The net spin moment per atom and lattice parameter b of 11 crystals of space group Pmm2 that contain platinum are given in the table. All of them were obtained from calculations with PBEsol in the unnamed plane-wave code.

```
crystal      net moment per atom (μB)  b (Å)
Ni6PdPt                          0.59   5.08
Ni6PtRu                          0.58   5.05
MnNi6Pt                          0.92   5.04
FeNi6Pt                          0.86   5.04
CoNi6Pt                          0.75   5.03
MnFe2Pd8Pt                       1.11   3.84
FeNi4Pd2Pt                       0.79   3.71
MnFe2Ni6Pt3                      1.21   3.64
MnCoNiPt                         1.50   3.58
MnFe2Ni8Pt                       1.19   3.56
MnFe2Co8Pt                       1.51   3.54
```

The net spin moment per atom is largest for MnFe2Co8Pt (1.51 μB) and smallest for Ni6PtRu (0.58 μB). On the whole, the net spin moment per atom goes down as the lattice parameter b goes up: where the lattice parameter b is larger, the net spin moment per atom is mostly smaller. The tendency does not hold for MnNi6Pt and FeNi4Pd2Pt. Although MnNi6Pt has a larger lattice parameter b (5.04 Å against 3.71 Å), its net spin moment per atom (0.92 μB) is larger than that of FeNi4Pd2Pt (0.79 μB).